Record of volume per atom, density and band gap for crystals with the zinc-blende structure

Below: volume per atom, density and band gap for 12 crystals with the zinc-blende structure, as calculated with revPBE in ABINIT 10.8.3. Band gaps from revPBE are usually smaller than measured ones.

| crystal | volume per atom (Å³) | density (g/cm³) | band gap (eV) |
|---|---|---|---|
| SiC | 10.58 | 3.15 | 1.39 |
| AlN | 10.71 | 3.18 | 3.35 |
| BN | 5.96 | 3.46 | 4.59 |
| AlAs | 23.82 | 3.55 | 1.57 |
| SiSn | 28.51 | 4.27 | 0.22 |
| InP | 26.97 | 4.49 | 0.42 |
| NbP | 22.08 | 4.66 | 0.00 |
| ZnSe | 24.25 | 4.94 | 1.16 |
| InAs | 30.41 | 5.18 | 0.00 |
| InSb | 37.50 | 5.24 | 0.00 |
| ZnTe | 30.45 | 5.26 | 1.05 |
| InN | 16.39 | 6.53 | 0.00 |

The mean band gap was 2.65 eV among the 3 crystals that contain nitrogen and 0.65 eV among the rest. A larger band gap tended to go with a lower density in this table. ZnTe and NbP were one exception. Although ZnTe had the larger band gap (1.05 eV, against 0.00 eV for NbP), its density of 5.26 g/cm³ was higher than the 4.66 g/cm³ of NbP.